# Calculated distance to the site's neighbours and substitution energy of germanium-doped crystals that contain oxygen

Below are 7 germanium-doped crystals that contain oxygen with their distance to the site's neighbours and substitution energy. The values come from calculations with r2SCAN, run in the unnamed code.

```
crystal	crystal structure	defect	mean distance to neighbours (Å)	substitution energy (eV)
LiTaO3	R3c	Ge-doped, cell of 40 atoms	2.275	9.8
Ca2In2O5	Ima2	Ge-doped, cell of 36 atoms	1.794	0.6
Ca2SnO4	Pbam	Ge-doped, cell of 56 atoms	1.970	0.5
Ta2O5	C2/c	Ge-doped, cell of 28 atoms	1.905	7.3
AlGa3O6	R3	Ge-doped, cell of 40 atoms	2.053	3.4
LaAlO3	Imma	Ge-doped, cell of 40 atoms	1.880	6.7
LaBiTeO2	I4mm	Ge-doped, cell of 25 atoms	2.466	1.0
```

Ge-doped LiTaO3 has the highest substitution energy in the table, 9.8 eV. Ge-doped Ca2SnO4 has the lowest substitution energy, 0.5 eV. The distance to the site's neighbours and the substitution energy show no clear relation here.

Defect energies are for neutral defects. Atoms are taken from or given to the pure elements.